Using SIESTA 5.4.2 at the RPBE level, I obtained the Fermi velocities for 6 crystals of two elements, as tabulated below. Before these calculations, I relaxed the crystal structures with a different method, PBEsol. Note on the mass column: these values follow from the formulas and were not computed.

| crystal | structure | mean atomic mass (u) | mean Fermi velocity (×10⁵ m/s) |
|---|---|---|---|
| TiH2 | fluorite | 16.63 | 1.9 |
| TiAg | P4/nmm | 77.87 | 4.1 |
| VCr2 | CdI2 type | 51.64 | 3.7 |
| SnS2 | fluorite | 60.94 | 4.3 |
| TiS2 | fluorite | 37.33 | 2.5 |
| TiZn3 | Cu3Au type | 61.00 | 3.6 |

Of all entries, SnS2 has the highest Fermi velocity (4.3 ×10⁵ m/s) and TiH2 the lowest (1.9 ×10⁵ m/s). In general, the mean atomic mass is higher where the Fermi velocity is higher, although the trend is not strict. An exception is found for VCr2 and TiZn3: the Fermi velocity of VCr2 is higher (3.7 ×10⁵ m/s against 3.6 ×10⁵ m/s), yet its mean atomic mass is lower (51.64 u against 61.00 u).